This table brings together the band gaps of 10 crystals that contain strontium. The numbers come from calculations with RPBE in GPAW. Structural relaxation was done in a separate step with r2SCAN, ahead of these calculations. The mean atomic mass in the table is not a calculated result but follows directly from each formula.

```
crystal	structure	band gap (eV)	mean atomic mass (u)
SrZn2Sb2	P-3m1	0.000	92
K2Sr8Si3S5	Fmm2	0.000	57
Cs2Sr8Si3S5	Fmm2	0.000	67
SrSbP	P4/nmm	0.000	80
BaSr3Nb2Al2O12	I4mm	0.520	42
Sr2In2O5	Ima2	1.140	54
SrCaTi2O6	P4/mmm	1.956	32
Sr2TiPbO6	Fm-3m	2.020	53
BaSrHfSnO6	F-43m	4.215	62
Sr2MgSi2O7	P-42_1m	4.915	31
```

There is a general tendency for a higher mean atomic mass to come with a smaller band gap, with some exceptions. An exception to this trend shows up with BaSrHfSnO6 and BaSr3Nb2Al2O12. Although BaSrHfSnO6 has the higher mean atomic mass of the two (62 u against 42 u), its band gap is larger, at 4.215 eV against 0.520 eV. For the 6 entries that contain oxygen, the mean band gap comes to 2.461 eV, while the remaining crystals average 0.000 eV.